For 10 crystals with the rock-salt structure we calculated the longitudinal speed of sound, static permittivity and lattice parameter a with PBE, running Quantum ESPRESSO 7.5, and the results are summarised below.

```
crystal,longitudinal speed of sound (km/s),static relative permittivity,a (Å)
TlCl,2.2,24,6.52
KI,2.5,6,7.16
RbH,3.0,9,6.05
LiBr,3.7,18,5.51
KH,4.4,8,5.69
MgSe,5.3,20,5.50
MgS,7.4,16,5.23
CaO,7.9,17,4.83
MgO,9.4,11,4.26
LiH,10.6,15,4.00
```

On the whole, the lattice parameter a is smaller where the longitudinal speed of sound is higher. Not every pair fits. KI has a longitudinal speed of sound of 2.5 km/s and TlCl one of 2.2 km/s, yet the lattice parameter a of KI (7.16 Å) is larger than that of TlCl (6.52 Å). At the top end, LiH reaches a longitudinal speed of sound of 10.6 km/s, and at the bottom end TlCl has 2.2 km/s. The longitudinal speed of sound decreases step by step along MgO 9.4 km/s, MgS 7.4 km/s, MgSe 5.3 km/s, in which only one element changes down its group.